For 19 crystals that contain oxygen, volume per atom and density were calculated with SevenNet-l3i5, using SevenNet. The results are tabulated below. Mean atomic mass follows directly from composition and needs no calculation.

```
crystal	volume per atom (Å³)	mean atomic mass (u)	density (g/cm³)
Cs3Rb3Br2O2 (Fmmm)	37.949	85	3.71
HgGeSnO (R3m)	24.596	102	6.89
BaIn2Si2O8 (P-3)	17.514	42	4.02
SiGe3O8 (C2)	15.603	31	3.32
ZrSnPb2O6 (P4mm)	14.708	72	8.13
La2Ti2SeO5 (P4/mmm)	14.707	53	6.01
Sr3Zr2SnO9 (P4/mmm)	14.511	47	5.40
HfSnPb2O6 (P4/mmm)	14.189	81	9.45
La2CuO4 (Cmce)	13.962	58	6.89
Na2CoGeO4 (Pmn2_1)	13.816	30	3.63
Sr2MgIrO6 (Fm-3m)	12.658	49	6.40
NbCrO4 (I-4m2)	12.602	35	4.59
SrEuTi2O6 (Fm-3m)	12.230	43	5.86
CdTiO3 (Imma)	11.428	42	6.05
Hf2SiSnO8 (P-1)	11.393	53	7.67
Li4TaNb2BiO12 (R3)	11.271	40	5.86
MgTi2O4 (spinel)	11.124	26	3.92
ZrNb2O6 (Immm)	10.969	41	6.27
Li2Al3AuO6 (C2/m)	10.541	32	5.09
```

Density ranges from 3.32 g/cm³ for SiGe3O8 to 9.45 g/cm³ for HfSnPb2O6. Crystals with a higher density mostly have a higher mean atomic mass as well.

An exception: ZrNb2O6 has a higher density than Cs3Rb3Br2O2 (6.27 g/cm³, 3.71 g/cm³), while its mean atomic mass of 41 u is lower than the 85 u of Cs3Rb3Br2O2. The lower density of Cs3Rb3Br2O2 comes from more room per atom, not lighter atoms. Volume per atom is 37.949 Å³ for Cs3Rb3Br2O2 and 10.969 Å³ for ZrNb2O6. Since density is mean atomic mass divided by volume per atom, this outweighs the heavier atoms of Cs3Rb3Br2O2. The 5 crystals that contain tin have a mean density of 7.51 g/cm³. The others average 5.12 g/cm³.